For each of 12 point defects in crystals that contain arsenic the table gives outward shift of the neighbours and maximum shift of a host atom from PET-OMat-S calculations run in UPET.

| crystal | crystal structure | defect | mean outward shift of neighbours (Å) | max. shift of a host atom (Å) |
|---|---|---|---|---|
| Al4GaAs4P | R3m | As vacancy (site 3 of 4), cell of 39 atoms | −0.2 | 0.332 |
| AlGa3InAs5 | R3m | Ga vacancy (site 3 of 3), cell of 29 atoms | −0.1 | 0.205 |
| Al3As2P | P3m1 | P vacancy, cell of 53 atoms | 0.0 | 0.377 |
| InAs | zinc blende | As-on-In antisite, cell of 32 atoms | 0.0 | 0.041 |
| MgSiAs2O8 | Amm2 | O vacancy (site 3 of 4), cell of 23 atoms | 0.0 | 0.600 |
| Al2Ga2SbAs3 | R3m | Al-on-Ga antisite (next to 4 As), cell of 32 atoms | 0.0 | 0.015 |
| Al4Ga3As7 | R3m | Al-on-Ga antisite (site 1 of 3), cell of 42 atoms | 0.0 | 0.010 |
| FeAs2 | Pnnm | Fe-on-As antisite, cell of 24 atoms | 0.0 | 0.104 |
| Nb2AsC | P6_3/mmc | Nb vacancy, cell of 31 atoms | 0.0 | 0.083 |
| BAs | – | As-on-B antisite, sheet, cell of 32 atoms | 0.0 | 0.475 |
| Ga3AsP2 | P3m1 | As-on-P antisite (site 2 of 2), cell of 24 atoms | 0.1 | 0.069 |
| GaInSbAs | P3m1 | Sb-on-Ga antisite, cell of 36 atoms | 0.2 | 0.255 |

No crystal in the table exceeds the O vacancy in MgSiAs2O8 in maximum shift of a host atom (0.600 Å), and none falls below the Al-on-Ga antisite in Al4Ga3As7 (0.010 Å). No consistent trend links outward shift of the neighbours and maximum shift of a host atom in these data.